**Table of distance to the site's neighbours and change in volume per atom for point defects in crystals that contain iron**

Here we collect 17 point defects in crystals that contain iron. For each, the distance to the site's neighbours and change in volume per atom were calculated with MACE-MPA-0, using MACE 0.3.16.

\begin{tabular}{lrrrr}
\hline
crystal & crystal structure & defect & mean distance to neighbours (Å) & change in volume (\%) \\
\hline
InFe2Co4Sb & R-3m & Sn-doped, cell of 32 atoms & 2.7531 & 0.0 \\
Ba2NbFeO6 & P4/mmm & 8.33\% Cl & 2.7437 & 13.2 \\
Fe6Co6NiPt & P4mm & 8.33\% Ru & 2.7096 & 0.9 \\
FeNi6Pt & P4/mmm & 16.7\% Au & 2.6961 & 8.3 \\
MnFeNi3Pd3 & Pmmm & 16.7\% Li & 2.6808 & -1.4 \\
Fe3Ni4Pd3Pt2 & P2/m & Mn-doped, cell of 24 atoms & 2.6461 & -0.7 \\
Fe3Ni5Pt4 & Pmmm & 12.5\% Zn & 2.6371 & -0.7 \\
NbFeSb & half-Heusler & Pb-doped, cell of 24 atoms & 2.5943 & 0.7 \\
FeNi3 & Cu3Au type & Mg-doped, cell of 32 atoms & 2.5744 & 1.6 \\
NbAlFe2 & Heusler & W-doped, cell of 32 atoms & 2.5356 & -0.6 \\
Fe3Ni8Pt & Pmmm & 12.5\% Co & 2.5189 & 0.2 \\
MnFe2NiB2 & Fmm2 & Li-doped, cell of 36 atoms & 2.5001 & 0.2 \\
FeCo2Ge & Heusler & 12.5\% Ni & 2.4987 & -0.5 \\
Fe3Co3Si2 & R3m & 12.5\% As & 2.4598 & 0.7 \\
Fe11Si5 & Pm-3m & Ni-doped, cell of 32 atoms & 2.4410 & 0.1 \\
FeNiB2 & Pmn2\_1 & S-doped, cell of 32 atoms & 2.2040 & 2.9 \\
FeAl2O4 & spinel & Au-doped, cell of 28 atoms & 2.1758 & 2.6 \\
\hline
\end{tabular}

In this table, the distance to the site's neighbours and the change in volume per atom show no clear relation to each other. For the distance to the site's neighbours, the two extremes are Sn-doped InFe2Co4Sb, at 2.7531 Å, and Au-doped FeAl2O4, at 2.1758 Å.